### A survey of volume per atom, effective electron mass and band gap in crystals of four elements

For 11 crystals of four elements, the volume per atom, effective electron mass and band gap were calculated with LDA, using CP2K 2026.2. The results are collected in the table that follows. Unlike the other columns, the mean atomic mass was not calculated but derived from each formula.

| crystal | structure | volume per atom (Å³) | mean atomic mass (u) | electron mass (mₑ) | band gap (eV) |
|---|---|---|---|---|---|
| La2MgTiO6 | P2_1/c | 11.84 | 44.6 | 2.084 | 3.37 |
| Zr2TiSi3O12 | P2 | 15.10 | 28.1 | 1.904 | 4.18 |
| VInSi2O8 | I-4m2 | 9.89 | 29.2 | 1.857 | 1.12 |
| ScAlGaN3 | Imm2 | 9.49 | 30.6 | 0.474 | 1.56 |
| ZrTiGe2O6 | I4mm | 12.65 | 38.0 | 0.424 | 1.41 |
| YAlBN3 | P3m1 | 10.81 | 28.1 | 0.322 | 1.75 |
| SiGe4SnN8 | Pm | 12.19 | 39.2 | 0.306 | 2.52 |
| Y2ScGaN4 | R-3m | 11.97 | 43.6 | 0.298 | 0.45 |
| Cs2Ga2Br3Cl3 | Fmm2 | 28.57 | 75.1 | 0.246 | 0.60 |
| MgZn2CdO4 | P3m1 | 12.57 | 41.4 | 0.154 | 0.51 |
| MgHgTeSe | Pmm2 | 30.09 | 107.9 | 0.049 | 0.36 |

The largest effective electron mass in the table belongs to La2MgTiO6 (2.084 mₑ), the smallest to MgHgTeSe (0.049 mₑ). There is a general tendency for the effective electron mass to be larger where the band gap is larger. The tendency does not hold everywhere. For SiGe4SnN8, the band gap is 2.52 eV, above the 1.12 eV of VInSi2O8, but the effective electron mass of SiGe4SnN8, 0.306 mₑ, is smaller than that of VInSi2O8, 1.857 mₑ.

Volumes obtained with LDA tend to be a little smaller than measured ones, so the corresponding densities are somewhat high. It should be kept in mind that such calculations say nothing about whether every one of these crystals can be synthesised. Some are known only as theoretical structures.